This section turns to 11 crystals of four elements, whose formation energy and Debye temperature were computed with PET-OMat-S as implemented in UPET 0.3.1 and are listed in the table that follows. The mean atomic mass listed in the table is not a result of the calculations but follows directly from the chemical formula.

| crystal | structure | formation energy (eV/atom) | elastic Debye temperature (K) | mean atomic mass (u) |
|---|---|---|---|---|
| TiNbVN3 | P3m1 | -1.234 | 671.8 | 39 |
| NiPd3Pt2Si3 | Amm2 | -0.660 | 233.5 | 95 |
| LiNiSeS | P3m1 | -0.612 | 340.3 | 44 |
| TiCrAlC | P6_3mc | -0.479 | 686.4 | 35 |
| Ni2Ir2SiGe3 | Pm | -0.380 | 346.5 | 93 |
| CuAuPd4Sn2 | Pmmm | -0.366 | 232.7 | 115 |
| AlGa6Sb3As4 | R3m | -0.242 | 281.9 | 79 |
| ZnHg2Te2S | P3m1 | -0.210 | 137.2 | 126 |
| HfInFeCo | F-43m | -0.177 | 378.0 | 102 |
| GaIn2Sb2As | I-4m2 | -0.149 | 212.3 | 103 |
| FeCo3Ni3Pt | P4mm | -0.046 | 411.1 | 75 |

Of all the crystals listed, TiCrAlC shows the highest Debye temperature (686.4 K), while the lowest Debye temperature belongs to ZnHg2Te2S (137.2 K). In most cases, a crystal whose mean atomic mass is higher than that of another has the lower Debye temperature of the two, though some pairs depart from this pattern. An exception can be seen in HfInFeCo compared with AlGa6Sb3As4, since HfInFeCo has a higher mean atomic mass (102 u as opposed to 79 u) but a higher Debye temperature (378.0 K as opposed to 281.9 K).